Point defects in crystals that contain ruthenium, calculated density of states near the Fermi level, distance to the site's neighbours and change in volume per atom

The table below lists density of states near the Fermi level, distance to the site's neighbours and change in volume per atom for 8 point defects in crystals that contain ruthenium, calculated with LAK in VASP 6.6.1.

| crystal | crystal structure | defect | DOS within 0.4 eV of the Fermi level (states/eV per atom) | mean distance to neighbours (Å) | change in volume (%) |
|---|---|---|---|---|---|
| NbRu3 | Cu3Au type | 16.7% Co | 1.11 | 2.7585 | -2.749 |
| Ru | fcc | Co-doped, cell of 27 atoms | 1.10 | 2.6932 | -0.843 |
| YRu3B2 | P6/mmm | 25% C | 0.60 | 2.1734 | -1.137 |
| IrRuO4 | Cmmm | P-doped, −1.5% biaxial strain in the (100) plane, cell of 24 atoms | 0.47 | 2.1395 | 3.932 |
| LaAl2Ru2B | P4/mmm | Cu-doped, cell of 24 atoms | 0.42 | 2.1089 | -0.142 |
| Al6NiRu | P-6m2 | Ag-doped, cell of 32 atoms | 0.30 | 2.7274 | 1.460 |
| Ru2SiGe | P4/mmm | 25% As | 0.22 | 2.5995 | 1.961 |
| Ba2HfRuO6 | Fm-3m | 16.7% N | 0.10 | 2.0933 | 2.119 |

Density of states near the Fermi level and change in volume per atom tend to move in opposite directions: where density of states near the Fermi level is higher, change in volume per atom is usually smaller. P-doped IrRuO4 and Ag-doped Al6NiRu run against this tendency. P-doped IrRuO4 has the higher density of states near the Fermi level, 0.47 states/eV per atom against 0.30 states/eV per atom, yet its change in volume per atom is larger: 3.932 % against 1.460 %. Of all entries, P-doped IrRuO4 shows the largest change in volume per atom and NbRu3 with 16.7% Co the smallest: 3.932 % against -2.749 %.